Calculated work function and density of states near the Fermi level for films with (100) faces

The workflow computed work function and density of states near the Fermi level for 14 films with (100) faces. It used r2SCAN+rVV10 as the method and VASP as the program. The results are collected in the following table. Before these calculations, the structures had been relaxed with r2SCAN.

```
crystal,crystal structure,film,work function (eV),DOS within 0.2 eV of the Fermi level (states/eV per atom)
CoNiSi2(100),P2_1,13.2 Å,5.107,0.307
Co3Ni2Si10(100),C2/m,10.9 Å,5.074,0.350
NiAs2(100),Pnnm,7.1 Å,4.983,0.468
RuB2(100),Pmmn,4.3 Å,4.959,0.364
RuC2(100),Pmmn,6.4 Å,4.790,0.597
Al2CoNi(100),P2_1,13.7 Å,4.669,0.603
TaSiAs(100),P4/nmm,10.4 Å,4.568,0.412
TiCoSiGe(100),Pmn2_1,5.7 Å,4.561,0.697
ZnAl4Ni(100),I422,15.1 Å,4.413,0.341
Cr2In(100),I4/mmm,9.0 Å,4.137,0.647
Hf2Al3(100),Fdd2,9.5 Å,4.042,0.644
SrPd2Ge2(100),I4/mmm,4.4 Å,3.720,0.666
Ti2Mo3(100),C2/m,19.0 Å,3.559,0.981
Sr2AlPd2(100),Fdd2,7.7 Å,3.018,0.683
```

The work function and the density of states near the Fermi level mostly move in opposite directions. Where the work function is larger, the density of states near the Fermi level is usually lower. The tendency does not hold for every pair. For NiAs2(100), the work function is larger than for ZnAl4Ni(100) (4.983 eV and 4.413 eV), but the density of states near the Fermi level is higher (0.468 states/eV per atom and 0.341 states/eV per atom). The work function is largest for CoNiSi2(100) (5.107 eV) and smallest for Sr2AlPd2(100) (3.018 eV).